The maximum atomic spin moment and density of states near the Fermi level of crystals that contain oxygen from calculation

Listed in the table are the maximum atomic spin moment and density of states near the Fermi level of 9 crystals that contain oxygen, computed with LAK using the VASP code. Before these calculations, the structures had been relaxed with another method, PBEsol. Unlike the other columns, the mean atomic mass needs no calculation of this kind, since it is fixed by the formula.

```
crystal           structure  max. spin moment of an atom (μB)  DOS within 0.2 eV of the Fermi level (states/eV per atom)  mean atomic mass (u)
HfVO4                 I-4m2                              1.09                                                      0.586                    49
SrRuO3     cubic perovskite                              1.53                                                      0.226                    47
Ti2CoNiO6                R3                              2.67                                                      0.688                    31
LaCrAsO              P4/nmm                              2.70                                                      0.249                    70
MgFeO2               P4/mmm                              3.33                                                      0.225                    28
CaFeO2               P4/mmm                              3.41                                                      0.269                    32
FePbO2               P4/mmm                              3.46                                                      0.242                    74
NbFePb2O6            P4/mmm                              4.16                                                      0.060                    66
EuSiCO                 P3m1                              6.07                                                      0.793                    52
```

There is no obvious tendency connecting density of states near the Fermi level and mean atomic mass in this table, so one cannot be used to guess the other. At one end of the range is EuSiCO, whose density of states near the Fermi level is highest in the table at 0.793 states/eV per atom, and at the other end is NbFePb2O6, whose density of states near the Fermi level is lowest, at 0.060 states/eV per atom. The 4 crystals that contain iron have a mean density of states near the Fermi level of 0.199 states/eV per atom, while the rest average 0.508 states/eV per atom. The density of states near the Fermi level of SrRuO3, 0.226 states/eV per atom, is close to the 0.225 states/eV per atom of MgFeO2, but the two crystals are clearly apart in mean atomic mass, with 47 u and 28 u.

Whether all of these crystals can be made is not something these calculations can answer. Some of them exist only on paper.